Crystals of space group Pnma that contain oxygen: band gaps

For 13 crystals of space group Pnma that contain oxygen, the band gaps given below were calculated at the PBEsol level using GPAW 26.7.0. The structures used here are those obtained from an earlier relaxation with PBE. The mean atomic mass is not a calculated result but follows directly from the chemical formula.

| crystal | band gap (eV) | mean atomic mass (u) |
|---|---|---|
| AlHO2 | 5.49 | 15 |
| CdAl2O4 | 2.29 | 33 |
| InBiO3 | 2.24 | 74 |
| ZnSnO3 | 0.99 | 46 |
| PbCO3 | 3.25 | 53 |
| SeO3 | 0.63 | 32 |
| VO2 | 0.00 | 28 |
| TiO2 | 2.80 | 27 |
| YHO2 | 4.67 | 30 |
| BeAl2O4 | 6.01 | 18 |
| Li3AsO4 | 4.11 | 20 |
| CdSnO3 | 0.59 | 56 |
| ScHO2 | 4.58 | 19 |

The largest band gap in the table belongs to BeAl2O4 (6.01 eV). The smallest belongs to VO2 (0.00 eV). In general, the mean atomic mass is lower where the band gap is larger, although the trend is not strict. The tendency does not hold for PbCO3 compared with VO2. Although the band gap of PbCO3 is larger, 3.25 eV as opposed to 0.00 eV, its mean atomic mass of 53 u is higher than the 28 u of VO2. The 3 crystals that contain hydrogen have a mean band gap of 4.91 eV, compared with 2.29 eV for the rest.